# Computed Poisson's ratios for a set of crystals that contain sulfur

This table contains 17 crystals that contain sulfur. Their Poisson's ratios were not taken from experiment but calculated with r2SCAN+D3(BJ) in the unnamed plane-wave code. No calculation is required for the mean atomic mass, which is fixed by the formula. The ability to make all of these crystals is not demonstrated by the calculations. Some exist only on paper.

\begin{tabular}{lrr}
\hline
crystal & mean atomic mass (u) & Poisson's ratio \\
\hline
InAgS2 (I-42d) & 72 & 0.396 \\
CdS (wurtzite) & 72 & 0.381 \\
ZnHgSeS (R3m) & 94 & 0.354 \\
Zn3TeS2 (I-4m2) & 65 & 0.304 \\
ZnS (P6\_222) & 49 & 0.285 \\
NiS2 (P6\_3mc) & 41 & 0.278 \\
AsTeS2 (P1) & 67 & 0.263 \\
CSO (R3m) & 20 & 0.258 \\
PtSnS4 (P3m1) & 74 & 0.243 \\
NbMo3S8 (Imm2) & 53 & 0.236 \\
MoS2 (P6\_3/mmc) & 53 & 0.219 \\
ZrHf2TeSeS4 (Cm) & 87 & 0.216 \\
WMoSeS3 (P3m1) & 76 & 0.214 \\
SiS2 (CdI2 type) & 31 & 0.212 \\
WMoSe2S2 (P3m1) & 84 & 0.212 \\
WMoSe3S (P3m1) & 91 & 0.211 \\
PtS2 (CdI2 type) & 86 & 0.210 \\
\hline
\end{tabular}

When the crystals are ordered by Poisson's ratio, the values of the mean atomic mass show no clear trend. The Poisson's ratio of AsTeS2 is 0.263 and that of CSO is 0.258, so the two are close in this respect. Their mean atomic mass, however, is 67 u and 20 u respectively.